For 16 crystals that contain sulfur we compute the density and effective hole mass with PBEsol in Quantum ESPRESSO 7.5. The table gives the values.

| crystal | density (g/cm³) | hole mass (mₑ) |
|---|---|---|
| PbSO3 (P2_1/m) | 6.590 | 2.897 |
| MgCo2S4 (spinel) | 3.979 | 1.561 |
| BaPS3 (P2_1/c) | 3.502 | 1.289 |
| Ba2S3 (I4_1md) | 4.432 | 1.137 |
| Cu3TeS3Cl (R3m) | 4.833 | 0.792 |
| Mg2TeS (P-4m2) | 3.150 | 0.578 |
| Be2HgS3 (P3m1) | 5.013 | 0.519 |
| Zn4CdS5 (R3m) | 4.391 | 0.505 |
| Ca2Zn2SO3 (Pmm2) | 4.399 | 0.476 |
| Zn5TeS4 (I-4m2) | 4.657 | 0.447 |
| Ga2HgS4 (I-4) | 5.014 | 0.370 |
| Zn2SeS (P3m1) | 4.847 | 0.336 |
| MgZn3Se2S2 (P3m1) | 4.258 | 0.330 |
| Zn2CdS3 (I-4m2) | 4.492 | 0.330 |
| Zn4SeS3 (P-43m) | 4.543 | 0.316 |
| Ga2CuPS2 (I-4m2) | 4.373 | 0.270 |

The effective hole mass is largest for PbSO3, at 2.897 mₑ, and smallest for Ga2CuPS2, at 0.270 mₑ. In this table the density and the effective hole mass show no clear relation. Averaging over the 7 crystals that contain zinc, we obtain an effective hole mass of 0.391 mₑ. The remaining crystals average 1.046 mₑ.